The calculations used r2SCAN in VASP 6.6.1 and cover 9 single layers. For each, the table gives the ionisation energy and band gap. Before these calculations, the structures were relaxed with r2SCAN+rVV10, which is a different method.

```
crystal	ionisation energy (eV)	band gap (eV)
SnSe	4.60	1.38
BN	6.03	5.23
Hf2TiS6	6.52	1.06
PdS2	5.72	1.42
GeSnS3	5.84	2.24
Sc2CCl2	6.13	1.18
CdH2O2	4.64	2.88
WMoTe4	4.94	1.17
GeBi2Te4	5.33	1.19
```

The largest band gap in the table belongs to BN, at 5.23 eV, and the smallest band gap to Hf2TiS6, at 1.06 eV. The data give no clear sign that the band gap depends on the ionisation energy.